# Computed effective hole mass and band gap for crystals of space group Amm2 that contain oxygen

Using PBE in CP2K, we calculated the effective hole mass and band gap of 15 crystals of space group Amm2 that contain oxygen, and the results are collected in the table below. It is typical for band gaps from PBE to fall short of measured values.

```json
[
  {"crystal": "NaYZr2O6", "hole mass (mₑ)": 1.747, "band gap (eV)": 3.4},
  {"crystal": "KScHf2O6", "hole mass (mₑ)": 1.765, "band gap (eV)": 3.3},
  {"crystal": "KScZr2O6", "hole mass (mₑ)": 1.831, "band gap (eV)": 3.3},
  {"crystal": "KLaZr2O6", "hole mass (mₑ)": 1.417, "band gap (eV)": 3.2},
  {"crystal": "SrZr3Pb2O9", "hole mass (mₑ)": 1.786, "band gap (eV)": 3.1},
  {"crystal": "Zr2HfSnO8", "hole mass (mₑ)": 1.564, "band gap (eV)": 2.7},
  {"crystal": "Zr2TiPb3O9", "hole mass (mₑ)": 0.577, "band gap (eV)": 2.7},
  {"crystal": "ZrGeO3", "hole mass (mₑ)": 0.866, "band gap (eV)": 2.5},
  {"crystal": "KScTi2O6", "hole mass (mₑ)": 1.723, "band gap (eV)": 2.5},
  {"crystal": "ZrSn2Pb3O9", "hole mass (mₑ)": 1.130, "band gap (eV)": 1.9},
  {"crystal": "NbPb2SbO6", "hole mass (mₑ)": 0.414, "band gap (eV)": 1.5},
  {"crystal": "ScBi3Se2O4", "hole mass (mₑ)": 0.671, "band gap (eV)": 1.1},
  {"crystal": "TaNbTl6O8", "hole mass (mₑ)": 0.599, "band gap (eV)": 1.1},
  {"crystal": "Ba2NbBiO6", "hole mass (mₑ)": 0.220, "band gap (eV)": 0.9},
  {"crystal": "Ba2TiPbO6", "hole mass (mₑ)": 1.332, "band gap (eV)": 0.4}
]
```

- The effective hole mass spans the range from 0.220 mₑ for Ba2NbBiO6 to 1.831 mₑ for KScZr2O6.
- Where the band gap is larger, the effective hole mass is usually larger as well.
- One pair that breaks the pattern is Zr2TiPb3O9 and Ba2TiPbO6. Although Zr2TiPb3O9 has a larger band gap (2.7 eV, compared with 0.4 eV for Ba2TiPbO6), its effective hole mass is smaller (0.577 mₑ, compared with 1.332 mₑ).
- The series KScTi2O6 1.723 mₑ, KScZr2O6 1.831 mₑ, KScHf2O6 1.765 mₑ, in which only one element moves down its group, shows no steady trend in the effective hole mass.